The birefringence, static permittivity and elastic constant C12 of crystals of two elements

For this report I calculated the birefringence, static permittivity and elastic constant C12 of 9 crystals of two elements, using PBEsol in Quantum ESPRESSO 7.5, and the results are gathered in the table below.

```
crystal,structure,"birefringence, extraordinary less ordinary index",static relative permittivity,C12 (GPa)
KO,P6_3/mmc,0.06,9.5,46.09
RbH,rock salt,0.00,8.3,4.56
BeSe,wurtzite,0.03,7.7,48.80
RbF,rock salt,0.00,7.0,13.65
SrS,rock salt,0.00,11.5,18.55
SnO2,I-42d,0.00,5.8,1.66
MgS,wurtzite,0.03,6.8,49.91
LiBr,rock salt,0.00,12.5,16.90
BeF2,P3_121,0.00,3.4,2.00
```

- Of the crystals in the table, MgS has the highest elastic constant C12 (49.91 GPa) and SnO2 has the lowest elastic constant C12 (1.66 GPa).
- The data suggest that the elastic constant C12 tends to increase with the birefringence, even if not every crystal follows this.
- KO goes against this. Its birefringence is higher than that of MgS (0.06 against 0.03), yet its elastic constant C12 is lower (46.09 GPa against 49.91 GPa).